**Computed density, band gap and volume per atom for crystals that contain sodium**

I computed the density, band gap and volume per atom for 11 crystals that contain sodium with PBEsol, using VASP 6.6.1, and collect the results in the following table. I obtained the mean atomic mass from the formula of each crystal, not from the calculations.

<table>
<tr><th>crystal</th><th>structure</th><th>density (g/cm³)</th><th>mean atomic mass (u)</th><th>band gap (eV)</th><th>volume per atom (Å³)</th></tr>
<tr><td>NaAg2BiTe4</td><td>I-42m</td><td>5.65</td><td>119.8</td><td>0.0</td><td>35.19</td></tr>
<tr><td>Na2Sn5Bi</td><td>I4/mmm</td><td>6.72</td><td>106.1</td><td>0.0</td><td>26.22</td></tr>
<tr><td>NaBeBi</td><td>P6_3/mmc</td><td>5.50</td><td>80.3</td><td>0.7</td><td>24.24</td></tr>
<tr><td>NaIrSi3</td><td>I4mm</td><td>5.97</td><td>59.9</td><td>0.0</td><td>16.67</td></tr>
<tr><td>K2NaGaAs2</td><td>Ibam</td><td>3.29</td><td>53.5</td><td>0.9</td><td>26.99</td></tr>
<tr><td>Na2AlIn</td><td>I-4m2</td><td>3.49</td><td>46.9</td><td>0.0</td><td>22.36</td></tr>
<tr><td>Na2CdS2</td><td>Ibam</td><td>3.18</td><td>44.5</td><td>1.7</td><td>23.21</td></tr>
<tr><td>Na2MnCoO4</td><td>I-4m2</td><td>4.81</td><td>28.0</td><td>0.0</td><td>9.66</td></tr>
<tr><td>NaLi4ReO6</td><td>C2</td><td>4.94</td><td>27.7</td><td>2.2</td><td>9.33</td></tr>
<tr><td>NaLiCrO4</td><td>Cmcm</td><td>2.78</td><td>20.8</td><td>2.6</td><td>12.47</td></tr>
<tr><td>NaHO</td><td>R3m</td><td>2.22</td><td>13.3</td><td>3.4</td><td>9.97</td></tr>
</table>

The density and the band gap tend to move in opposite directions: where the density is higher, the band gap is mostly smaller. Not every pair follows this. For NaBeBi the density is 5.50 g/cm³ and for Na2AlIn it is 3.49 g/cm³, so NaBeBi has the higher density, yet the band gap of NaBeBi, 0.7 eV, is larger than that of Na2AlIn, 0.0 eV. Likewise, NaLi4ReO6 has a higher density than K2NaGaAs2 (4.94 g/cm³ against 3.29 g/cm³), but I find its band gap to be larger: 2.2 eV against 0.9 eV. The 4 crystals that contain oxygen have a mean band gap of 2.0 eV. For the others the mean is 0.5 eV.